The table lists mean nearest-neighbour distance and surface energy for 16 films that contain silicon. All values were obtained from PET-OMAD-S calculations in UPET.

```
crystal         crystal structure    film  mean nearest-neighbour distance (Å)  surface energy (J/m²)
W2MoSi6(001)                 Fmmm  20.4 Å                                 2.55                  2.207
Si2GeSn(110)               P4/mmm   8.2 Å                                 2.59                  0.506
Si3GeC2(110)               C222_1   4.6 Å                                 1.91                  1.333
ZrPtSi2(100)               Pmn2_1   6.1 Å                                 2.53                  1.394
TiPtSi(110)          half-Heusler   6.3 Å                                 2.45                  2.173
HfPdSi(010)                  Pnma   7.8 Å                                 2.51                  2.339
WMoSi2(10-10)               P-3m1  10.7 Å                                 2.46                  2.293
TaSiGe(0001)               P3_212  11.1 Å                                 2.59                  1.968
WMoSi3Ge(110)                P4mm   9.2 Å                                 2.54                  2.030
Si4GeC(11-20)                P3m1   5.4 Å                                 2.12                  0.882
ZrHfSi2(010)               P2_1/m   5.6 Å                                 2.54                  1.973
Si2CN4(100)                  Aea2  13.8 Å                                 1.49                  1.262
Re2SiGe(100)                 P2_1  14.5 Å                                 2.45                  2.121
W3Si5Ge(100)                 Fmm2   4.6 Å                                 2.53                  2.160
SiGe5C2(11-20)               P3m1   3.6 Å                                 2.04                  0.652
TiSi(010)                    Cmmm   8.3 Å                                 2.62                  1.265
```

Mean nearest-neighbour distances range from 1.49 Å for Si2CN4(100) to 2.62 Å for TiSi(010). Across these crystals, surface energy does not follow mean nearest-neighbour distance in any evident way.